Here we give the density of states near the Fermi level and work function for 9 films with (100) faces. These are calculated values, obtained with optB88-vdW in CP2K. The crystal structures used here had been relaxed beforehand with PBEsol.

```
crystal        crystal structure                    film  DOS within 0.2 eV of the Fermi level (states/eV per atom)  work function (eV)
La3Sc(100)                  Imm2                   7.2 Å                                                       1.63                 3.0
HfTi5N6(100)                C2/m                  13.6 Å                                                       0.42                 3.4
TiMoN(100)                 I-4m2                   4.2 Å                                                       0.77                 3.8
La2CuO4(100)              I4/mmm                   9.9 Å                                                       0.16                 4.5
In2Te(100)                  C2/m                  12.9 Å                                                       0.35                 4.5
Hf2Ge3Sn(100)                  –  8 Å, Sn at the surface                                                       0.62                 4.6
WMoSi4(100)                 C2/m                  15.6 Å                                                       0.27                 4.6
HfGe2(100)                     –  8 Å, Ge at the surface                                                       0.68                 4.7
TaNbAsP(100)                Imm2                  10.1 Å                                                       0.49                 4.9
```

No clear relation between density of states near the Fermi level and work function shows up in this table. The highest density of states near the Fermi level in the table, 1.63 states/eV per atom, is found for La3Sc(100). At the other end, La2CuO4(100) has the lowest density of states near the Fermi level, 0.16 states/eV per atom.